This table lists the maximum atomic spin moments of 14 crystals of two elements, calculated with HSE06 in the unnamed code. These calculations start from structures that were relaxed with rVV10 beforehand. The mean atomic mass is taken from the formula rather than from the calculations.

```
crystal            max. spin moment of an atom (μB)  mean atomic mass (u)
MnCl2 (R-3m)                                    4.5                 41.95
FeCl3 (R-3)                                     4.1                 40.55
CrTe2 (CdI2 type)                               3.3                102.40
CrI3 (R-3)                                      3.2                108.17
CrBr3 (R-3)                                     3.0                 72.93
CrSe2 (P-3m1)                                   2.9                 69.98
CoI2 (CdI2 type)                                2.6                104.24
MoTe2 (Pa-3)                                    2.1                117.05
VTe2 (CdI2 type)                                2.0                102.05
ReTe2 (CdI2 type)                               1.8                147.14
NiO (rock salt)                                 1.7                 37.35
VSe2 (P-3m1)                                    1.5                 69.63
NiO (P4/nmm)                                    1.5                 37.35
ReTe2 (Pa-3)                                    0.9                147.14
```

The largest maximum atomic spin moment in the table belongs to MnCl2, at 4.5 μB, and the smallest maximum atomic spin moment belongs to ReTe2 (Pa-3), at 0.9 μB. For this set, the mean atomic mass and the maximum atomic spin moment look largely unrelated.